**Calculated product of resistivity and mean free path and lattice parameter b of crystals of space group Fmm2 that contain silicon**

For 13 crystals of space group Fmm2 that contain silicon, we calculated the product of resistivity and mean free path and lattice parameter b with PBEsol, using the unnamed code, and the results are collected in the table below.

```
crystal     resistivity × mean free path (×10⁻¹⁶ Ω m²)   b (Å)
V3MoSi2                                           10.0  8.1240
V3WSi2                                            10.0  8.1422
Ti3MoSi2                                          13.1  8.3731
Ta3MoSi2                                          11.8  8.5511
Ta3WSi2                                           12.5  8.5520
TiTa3Si2                                          14.0  8.6709
Ta3NbSi2                                          18.6  8.6816
ZrTa2MoSi2                                        20.8  8.7447
Zr3MoSi2                                          15.5  8.7805
HfTa3Si2                                          14.2  8.8385
ZrTa3Si2                                          13.6  8.8648
ZrTa2NbSi2                                        13.2  8.8787
ZrHfTa2Si2                                        14.3  9.0633
```

Along TiTa3Si2 14.0 ×10⁻¹⁶ Ω m², ZrTa3Si2 13.6 ×10⁻¹⁶ Ω m², HfTa3Si2 14.2 ×10⁻¹⁶ Ω m², in which only one element changes down its group, the product of resistivity and mean free path follows no steady trend. The lattice parameter b and the product of resistivity and mean free path largely move together, so a larger lattice parameter b mostly comes with a larger product of resistivity and mean free path. Compare ZrTa2NbSi2 with Ta3NbSi2. The lattice parameter b is larger for ZrTa2NbSi2 (8.8787 Å against 8.6816 Å), but the product of resistivity and mean free path of ZrTa2NbSi2 is smaller (13.2 ×10⁻¹⁶ Ω m² against 18.6 ×10⁻¹⁶ Ω m²). The mean product of resistivity and mean free path is 14.8 ×10⁻¹⁶ Ω m² among the 9 crystals that contain tantalum and 12.2 ×10⁻¹⁶ Ω m² among the rest.